## Calculated density, minimum direct gap and volume per atom for crystals that contain hafnium

This table gives computed density, minimum direct gap and volume per atom for 7 crystals that contain hafnium. The calculations used PBE as implemented in CP2K. The mean atomic mass follows from the composition. It is not an output of the calculations.

| crystal | structure | mean atomic mass (u) | density (g/cm³) | minimum direct gap (eV) | volume per atom (Å³) |
|---|---|---|---|---|---|
| ZrHf4O10 | C2/m | 64 | 9.8 | 3.8 | 10.872 |
| ZrHf3O8 | I-42m | 63 | 9.3 | 4.5 | 11.270 |
| BaHf2PbO6 | I4mm | 80 | 9.1 | 3.5 | 14.589 |
| KHf2BiO6 | Fm-3m | 70 | 8.4 | 0.8 | 13.898 |
| HfSiGePbO8 | P2 | 51 | 7.7 | 1.1 | 11.022 |
| Hf3Ge3N8 | Pm | 62 | 7.0 | 1.6 | 14.711 |
| HfSiGe2O8 | P3 | 40 | 3.4 | 4.2 | 19.343 |

The volume per atom reaches its maximum of 19.343 Å³ for HfSiGe2O8. Its minimum, 10.872 Å³, belongs to ZrHf4O10. We observe an inverse trend between the density and the volume per atom. Exceptions may occur. The trend does not hold for BaHf2PbO6 and HfSiGePbO8. BaHf2PbO6 has a density of 9.1 g/cm³, which is higher than the 7.7 g/cm³ of HfSiGePbO8. Its volume per atom of 14.589 Å³ is still larger than the 11.022 Å³ of HfSiGePbO8. BaHf2PbO6 is denser than HfSiGePbO8 despite its larger volume per atom. The reason is the mean atomic mass, which is 80 u for BaHf2PbO6 and 51 u for HfSiGePbO8. Since density is this mass divided by the volume per atom, the heavier atoms outweigh the extra room. With PBE, volumes tend to come out slightly larger than measured, and densities slightly too low.